**Elastic constant C33, basal-plane Drude plasma energy and c-axis product of resistivity and mean free path for a set of crystals of three elements**

We calculated the elastic constant C33, basal-plane Drude plasma energy and c-axis product of resistivity and mean free path of 13 crystals of three elements with PBEsol in the unnamed plane-wave code and give the results in the table.

```
crystal	structure	C33 (GPa)	basal-plane Drude plasma energy (eV)	c-axis product of resistivity and mean free path (×10⁻¹⁶ Ω m²)
TaW2C3	P-6m2	911.1	4.74	34.1
HfTiN2	P4/mmm	630.8	7.97	6.2
Ti3C2N	P-3m1	549.5	5.42	16.8
TiWN	R3m	461.6	4.77	9.7
Ta3NbN2	P3m1	451.9	5.71	9.5
TaNbP2	P4/mmm	442.8	7.97	6.2
VRuGe	P-6m2	398.7	4.66	5.9
NbAl2Ru3	P4/mmm	392.2	4.98	12.1
Cu2PtRh	I-4m2	293.4	4.26	12.3
YPd2Si2	I4/mmm	235.4	4.60	7.5
TiAlRu	I4mm	209.2	3.04	14.2
Sc2ZnGa	P4/mmm	113.5	3.71	14.7
LaRuC	P4/nmm	51.9	3.49	11.8
```

As a tendency, the crystals with the higher elastic constants C33 are also those with the higher basal-plane Drude plasma energies, with some exceptions. TaW2C3 and TaNbP2 go the other way. Although the elastic constant C33 of TaW2C3 is higher (911.1 GPa versus 442.8 GPa), its basal-plane Drude plasma energy of 4.74 eV is lower than the 7.97 eV found for TaNbP2.